The table below lists 17 crystals that contain oxygen with their formation energy, effective hole mass and minimum direct gap. All values were calculated with PBE in VASP.

| crystal | structure | formation energy (eV/atom) | hole mass (mₑ) | minimum direct gap (eV) |
|---|---|---|---|---|
| LuY3O6 | Cm | -3.5600 | 0.876 | 4.315 |
| Ca2Zn5O7 | R3m | -1.7594 | 0.915 | 1.071 |
| Y2AlGaO6 | R-3 | -2.9752 | 1.070 | 4.695 |
| HfSnO4 | R-3m | -2.4280 | 1.135 | 2.778 |
| La2InBiO6 | P-6m2 | -2.4241 | 1.157 | 2.644 |
| Zn2Al2CdO6 | R3m | -1.9554 | 1.245 | 0.735 |
| RbKBi2O4 | C2 | -1.3708 | 1.533 | 2.035 |
| ScAl2InO6 | P-3m1 | -2.7693 | 1.598 | 2.974 |
| HfGeO4 | Pnc2 | -2.5315 | 1.654 | 3.035 |
| KScTi2O6 | Amm2 | -2.9010 | 1.721 | 3.115 |
| La2O3 | Ia-3 | -3.4711 | 1.841 | 3.695 |
| V2Zn2O7 | C2/m | -2.0335 | 1.887 | 2.474 |
| La2ScInO6 | R3 | -3.0094 | 1.935 | 4.102 |
| Zr3HfO8 | C2/m | -3.4470 | 2.041 | 3.608 |
| Ta2O5 | Cmmm | -2.8538 | 2.232 | 2.796 |
| BaCaZr2O6 | Cmcm | -3.2846 | 2.365 | 3.489 |
| SiSn2PbO8 | C2 | -1.5592 | 2.430 | 1.051 |

SiSn2PbO8 comes out on top in effective hole mass, at 2.430 mₑ, while LuY3O6 sits at the bottom with 0.876 mₑ. Knowing the effective hole mass of one of these crystals tells you little about its formation energy.